We calculated the density and volume per atom of 17 crystals of two elements with PET-OMat-S, using UPET 0.3.1. The results are listed below. No calculation is needed for the mean atomic mass, since the formula determines it.

| crystal | structure | density (g/cm³) | mean atomic mass (u) | volume per atom (Å³) |
|---|---|---|---|---|
| CdIr4 | R-3m | 19.01 | 176 | 15.40 |
| ZrIr2 | cubic Laves | 15.44 | 159 | 17.05 |
| TaN | I4_1md | 14.77 | 97 | 10.96 |
| Fe3Pt2 | I4/mmm | 13.56 | 112 | 13.66 |
| TaGe | I-4m2 | 11.54 | 127 | 18.25 |
| AgRu | R-3m | 11.17 | 104 | 15.53 |
| LuAg2 | I4/mmm | 10.55 | 130 | 20.49 |
| FePd | R-3m | 9.70 | 81 | 13.88 |
| Fe2Ni3 | P-3m1 | 8.58 | 58 | 11.14 |
| In2Co | Fddd | 8.56 | 96 | 18.66 |
| Zn7Cu3 | C2 | 7.92 | 65 | 13.59 |
| Al3Pt | C2/m | 7.36 | 69 | 15.56 |
| TiGe2 | I4/mmm | 6.50 | 64 | 16.44 |
| ZrS | WC type | 5.71 | 62 | 17.93 |
| Al4Te | P4_2/nmc | 3.67 | 47 | 21.29 |
| MgF2 | fluorite | 3.31 | 21 | 10.41 |
| SiC | I2_12_12_1 | 2.98 | 20 | 11.18 |

- The density ranges from 2.98 g/cm³ for SiC to 19.01 g/cm³ for CdIr4.
- The mean atomic mass and the density tend to rise together: a higher mean atomic mass usually comes with a higher density.
- LuAg2 and TaN run counter to this tendency. The mean atomic mass of LuAg2 (130 u) exceeds that of TaN (97 u), whereas the density of LuAg2 (10.55 g/cm³) is lower than that of TaN (14.77 g/cm³).
- Density is mean atomic mass over volume per atom. The atoms of LuAg2 are heavier than those of TaN, but the volume per atom of 20.49 Å³ against 10.96 Å³ is larger by more, so LuAg2 is less dense.
- Al3Pt and Fe2Ni3 also go against the tendency. With 69 u, Al3Pt has a higher mean atomic mass than Fe2Ni3 with 58 u. Its density is nevertheless lower: 7.36 g/cm³ against 8.58 g/cm³.
- Comparing Al3Pt with Fe2Ni3, the heavier atoms point to a higher density for Al3Pt. The larger volume per atom of Al3Pt, 15.56 Å³ against 11.14 Å³, reverses this and makes Al3Pt the less dense crystal.